Calculations with LDA in SIESTA 5.4.2 yield the effective hole mass and effective electron mass of 7 crystals of space group P6_3/mmc, which the table collects. Mean atomic masses are given by the formula of each crystal and are not calculated results.

```
crystal	hole mass (mₑ)	electron mass (mₑ)	mean atomic mass (u)
MoTe2	1.3	0.446	117
GaSe	0.2	0.091	74
Si	0.3	0.272	28
SiC	0.6	0.137	20
ScInS3	0.3	1.033	51
C	0.5	0.371	12
Li3Sb	0.5	0.265	36
```

Of the crystals in the table, ScInS3 has the largest effective electron mass, 1.033 mₑ, and GaSe the smallest effective electron mass, 0.091 mₑ. Knowing the effective electron mass of a crystal here says little about its effective hole mass.